# Crystals that contain molybdenum: band gap, volume per atom, effective electron mass and density

Below are 8 crystals that contain molybdenum with their band gap, volume per atom, effective electron mass and density. All values come from PBE calculations run in VASP.

\begin{tabular}{lrrrr}
\hline
crystal & band gap (eV) & volume per atom (Å³) & electron mass (mₑ) & density (g/cm³) \\
\hline
Rb4MoSe4 (P-43m) & 0.319 & 38.41 & 0.9 & 3.6 \\
W2MoTeO12 (P1) & 0.785 & 13.77 & 0.8 & 5.9 \\
MgMoPb2O6 (I4/m) & 1.522 & 12.93 & 1.0 & 8.1 \\
SrMoGeO6 (P312) & 1.892 & 13.82 & 0.8 & 4.7 \\
RbLaMgMoO6 (F-43m) & 1.974 & 12.84 & 1.1 & 5.7 \\
Sr2ZnMoO6 (Fm-3m) & 2.132 & 12.89 & 1.6 & 5.6 \\
MgZnMo2O8 (P2) & 2.357 & 11.28 & 1.4 & 5.0 \\
CaMgWMoO8 (I-4) & 3.133 & 12.42 & 2.0 & 5.3 \\
\hline
\end{tabular}

Sorting by band gap roughly sorts by effective electron mass too: a larger band gap mostly goes with a larger effective electron mass. SrMoGeO6 goes against this tendency. Its band gap is larger than that of Rb4MoSe4 (1.892 eV against 0.319 eV), yet its effective electron mass is smaller (0.8 mₑ against 0.9 mₑ). These calculations say nothing about whether each crystal can be made. Some of them have never been more than hypothetical.